# Density of states near the Fermi level and work function computed for single layers

The table lists the density of states near the Fermi level and work function of 11 single layers, calculated with PBE in Quantum ESPRESSO 7.5. These calculations start from structures relaxed with PBEsol.

```
crystal   DOS within 0.2 eV of the Fermi level (states/eV per atom)  work function (eV)
WSeC                                                            0.3                4.01
ReMoS4                                                          0.5                4.47
IrMoS4                                                          0.3                4.83
Ga2Te2Se                                                        0.4                5.00
NbTe2                                                           1.1                5.00
PtWSe2S2                                                        0.5                5.04
NbTeSe                                                          0.9                5.17
SnTeSe                                                          0.6                5.22
ZrSnSe4                                                         0.2                5.82
ZrMoS4                                                          0.6                6.11
IrMoO4                                                          0.4                6.47
```

The density of states near the Fermi level is highest for NbTe2, at 1.1 states/eV per atom, and lowest for ZrSnSe4, at 0.2 states/eV per atom. No clear trend links the work function to the density of states near the Fermi level across these crystals. NbTe2 and PtWSe2S2 have nearly the same work function, 5.00 eV and 5.04 eV, but clearly different densities of states near the Fermi level: 1.1 states/eV per atom and 0.5 states/eV per atom.